**Table of net spin moment per atom and Poisson's ratio for crystals with the rock-salt structure**

Below are the net spin moment per atom and Poisson's ratio of 8 crystals with the rock-salt structure. Each value was computed with r2SCAN in VASP 6.6.1.

| crystal | net moment per atom (μB) | Poisson's ratio |
|---|---|---|
| EuSe | 3.5 | 0.219 |
| EuTe | 3.5 | 0.225 |
| MnS | 2.5 | 0.251 |
| EuO | 3.5 | 0.256 |
| CrTe | 2.0 | 0.277 |
| NiO | 1.0 | 0.301 |
| NdS | 1.8 | 0.339 |
| NdSe | 1.8 | 0.361 |

In most of the table, where the Poisson's ratio is higher, the net spin moment per atom is smaller. NdSe and NiO run against this tendency. Although the Poisson's ratio of NdSe is higher, 0.361 as against 0.301, its net spin moment per atom (1.8 μB) is larger than that of NiO (1.0 μB). NdSe has the highest Poisson's ratio in the table (0.361). The lowest Poisson's ratio is found for EuSe (0.219).